### Computed electron affinity, minimum direct gap and ionisation energy: films with (11-20) faces

The table lists electron affinity, minimum direct gap and ionisation energy for 21 films with (11-20) faces, calculated with PBE0@PBE in GPAW. All crystal structures had been relaxed with PBE before these calculations.

```
crystal           crystal structure              film  electron affinity (eV)  minimum direct gap (eV)  ionisation energy (eV)
GeTe(11-20)                     R3m             8.5 Å                     3.7                     1.90                   5.347
Al2SbP(11-20)                   R3m             8.3 Å                     3.6                     2.52                   5.801
GaInAsP(11-20)                 P3m1             4.1 Å                     3.1                     3.28                   6.338
AlAs(11-20)                wurtzite            16.2 Å                     3.2                     3.02                   6.078
ZnCdTe2(11-20)                  R3m             4.5 Å                     2.8                     3.55                   6.304
Al3As2P(11-20)                 P3m1             8.0 Å                     3.7                     2.79                   6.269
Si3Ge(11-20)                   P3m1  15.6 Å, H-capped                     3.0                     2.42                   5.085
La2SO2(11-20)                 P-3m1             6.1 Å                     1.0                     4.21                   5.094
AlIn2AsP2(11-20)               P3m1             8.3 Å                     3.4                     2.69                   6.080
TaGaC2(11-20)                   R3m             3.4 Å                     2.6                     2.33                   4.974
AlGaInP3(11-20)                P3m1             6.0 Å                     4.3                     2.14                   6.276
CdHgS2(11-20)                   R3m             8.4 Å                     4.2                     2.62                   6.807
GaP(11-20)                     R-3m             3.9 Å                     3.7                     2.21                   5.779
LiBC(11-20)                P6_3/mmc             8.2 Å                     2.8                     2.49                   5.206
HfAlN2F(11-20)                P-6m2            11.6 Å                     2.7                     2.45                   5.150
Mg3TeSeS(11-20)                P3m1             4.3 Å                     2.6                     4.61                   7.086
SnPbTeS(11-20)                  R3m             6.6 Å                     3.6                     1.72                   5.032
AlN(11-20)                 wurtzite             9.4 Å                     2.2                     4.91                   7.140
GaAlN2(11-20)                  P3m1             6.3 Å                     3.0                     4.13                   7.108
MgZnTe2(11-20)                 P3m1            11.2 Å                     3.0                     3.46                   6.418
GaAlSb2(11-20)                 P3m1             6.6 Å                     4.0                     2.14                   5.657
```

Where the ionisation energy is higher, the minimum direct gap is usually larger too. An exception: AlGaInP3(11-20) has the higher ionisation energy (6.276 eV against 5.094 eV for La2SO2(11-20)) but a smaller minimum direct gap (2.14 eV against 4.21 eV).